Calculated product of resistivity and mean free path and Drude plasma energy of crystals that contain sulfur

Listed below are 10 crystals that contain sulfur together with their product of resistivity and mean free path and Drude plasma energy. These values were obtained from calculations with PBE+D3(BJ) performed in GPAW.

| crystal | structure | resistivity × mean free path (×10⁻¹⁶ Ω m²) | Drude plasma energy (eV) |
|---|---|---|---|
| HfTeS | P3m1 | 57.883 | 1.9 |
| TaS2 | R3m | 16.149 | 3.0 |
| FeS | P4/nmm | 18.659 | 3.1 |
| NbS2 | R3m | 14.527 | 3.2 |
| TaS2 | P6_3/mmc | 15.229 | 3.2 |
| PtTeS | P3m1 | 26.574 | 3.2 |
| NbS2 | CdI2 type | 12.737 | 4.6 |
| TaS2 | R-3m | 13.464 | 4.7 |
| TaS2 | CdI2 type | 12.659 | 4.8 |
| NiS | P4/nmm | 7.867 | 4.9 |

Among these crystals, NiS had the smallest product of resistivity and mean free path (7.867 ×10⁻¹⁶ Ω m²) and HfTeS the largest (57.883 ×10⁻¹⁶ Ω m²). In most cases, a higher Drude plasma energy was accompanied by a smaller product of resistivity and mean free path. A comparison of PtTeS and TaS2 (R3m) gave a contrary result: PtTeS had a higher Drude plasma energy (3.2 eV, against 3.0 eV for TaS2 (R3m)), but its product of resistivity and mean free path was larger (26.574 ×10⁻¹⁶ Ω m², against 16.149 ×10⁻¹⁶ Ω m²).